### Table of density and volume per atom for crystals of three elements

I used SevenNet with SevenNet-l3i5 to calculate the density and volume per atom for 7 crystals of three elements. The table gives the values I obtained. The column with the mean atomic mass only depends on the formula, so it is not a calculated result.

```
crystal,mean atomic mass (u),density (g/cm³),volume per atom (Å³)
Mg3ZnS4 (P-6m2),33.3,2.66,20.8
ZnCuS2 (Pmc2_1),48.3,4.22,19.0
ScCoTe (half-Heusler),77.2,6.90,18.6
Sr3Ir2O7 (Ccce),63.3,7.68,13.7
Al2Co3Rh3 (P-6m2),67.4,8.68,12.9
VWO5 (Pmma),45.0,6.10,12.2
GaBiO3 (R-3c),65.3,9.03,12.0
```

The volume per atom ranges from 12.0 Å³ for GaBiO3 to 20.8 Å³ for Mg3ZnS4. As far as I can see, the density tends to be lower where the volume per atom is larger, with some exceptions. An example that breaks the pattern is Sr3Ir2O7 compared with VWO5. Its volume per atom (13.7 Å³) is larger than that of VWO5 (12.2 Å³), and still its density (7.68 g/cm³) is higher than the 6.10 g/cm³ of VWO5. The higher density of Sr3Ir2O7 compared with VWO5 comes from its heavier atoms, 63.3 u on average against 45.0 u. This more than makes up for its larger volume per atom, since density is mean atomic mass over volume per atom. Although the volume per atom of VWO5 (12.2 Å³) hardly differs from that of GaBiO3 (12.0 Å³), the density is 6.10 g/cm³ in one case and 9.03 g/cm³ in the other.